Table of maximum shift of a host atom and defect formation energy for point defects in crystals that contain iridium

The table lists the maximum shift of a host atom and defect formation energy of 11 point defects in crystals that contain iridium. All values were calculated with PBEsol in VASP.

| crystal | crystal structure | defect | max. shift of a host atom (Å) | defect formation energy (eV) |
|---|---|---|---|---|
| IrWO5 | Amm2 | Li interstitial, cell of 29 atoms | 1.1 | −2.06 |
| Li2IrReO6 | R3 | Li interstitial, cell of 41 atoms | 0.5 | −1.72 |
| IrSb3 | Im-3 | Sb vacancy, cell of 31 atoms | 0.4 | 3.86 |
| SrIr2 | cubic Laves | N interstitial, cell of 25 atoms | 0.3 | 0.12 |
| Lu2AgIrBi2 | R3m | Lu-on-Ag antisite, cell of 24 atoms | 0.3 | 2.63 |
| Ir2Pb2O7 | Fd-3m | Ir vacancy, cell of 43 atoms | 0.2 | 4.92 |
| NbIr2WO8 | Cmmm | W-on-Ir antisite, cell of 24 atoms | 0.2 | −2.46 |
| Ir | hcp | B interstitial, cell of 37 atoms | 0.1 | 1.57 |
| Al4CuIr | I422 | Cu vacancy, cell of 23 atoms | 0.0 | 1.12 |
| PtIrMo6 | Pm-3 | Mo-on-Ir antisite, cell of 32 atoms | 0.0 | 0.66 |
| IrRu | WC type | Ru-on-Ir antisite, cell of 36 atoms | 0.0 | −0.09 |

Knowing the maximum shift of a host atom of a crystal here does not help predict its defect formation energy. The defects listed have no charge. Their energies use the pure elements as the source and sink of atoms.